Summary of elastic constant C13, elastic constant C33 and elastic constant C11 for crystals of space group P3m1

Calculations with PET-OMat-S, carried out in UPET 0.3.1, provide the elastic constant C13, elastic constant C33 and elastic constant C11 of the 15 crystals of space group P3m1 listed below.

| crystal | C13 (GPa) | C33 (GPa) | C11 (GPa) |
|---|---|---|---|
| HgPbS2 | 26.6 | 46.0 | 48.99 |
| In3Sb2P | 21.0 | 84.6 | 72.79 |
| MnNiTeSe | 64.5 | 113.0 | 101.52 |
| AlGa5As6 | 27.5 | 125.9 | 118.70 |
| Al5GaAs3N3 | 62.6 | 224.1 | 137.80 |
| NiPdGe | 111.1 | 85.9 | 209.17 |
| VMoN2 | 223.4 | 472.9 | 256.69 |
| ZrHfTi2Cr8 | 139.4 | 271.2 | 262.68 |
| Ta3Nb5P8 | 130.6 | 438.6 | 274.47 |
| Al3CoRh4 | 113.7 | 363.7 | 287.84 |
| Co2Ni2CuPd | 97.5 | 315.9 | 311.23 |
| Co10NiIr | 84.1 | 337.5 | 326.11 |
| HfWC | 135.7 | 393.6 | 396.37 |
| TiWC | 134.9 | 389.4 | 424.43 |
| HfTi2CN2 | 150.6 | 451.6 | 465.39 |

The data indicate that elastic constant C33 and elastic constant C13 tend to increase together. A higher elastic constant C33 is mostly accompanied by a higher elastic constant C13. One exception is Al5GaAs3N3, compared with NiPdGe. Although the elastic constant C33 of Al5GaAs3N3 is higher (224.1 GPa against 85.9 GPa), its elastic constant C13 (62.6 GPa) is lower than that of NiPdGe (111.1 GPa).

Separating the 3 crystals that contain nitrogen from the rest gives mean elastic constants C13 of 145.5 GPa and 90.5 GPa, respectively. The elastic constant C13 ranges from 21.0 GPa for In3Sb2P to 223.4 GPa for VMoN2.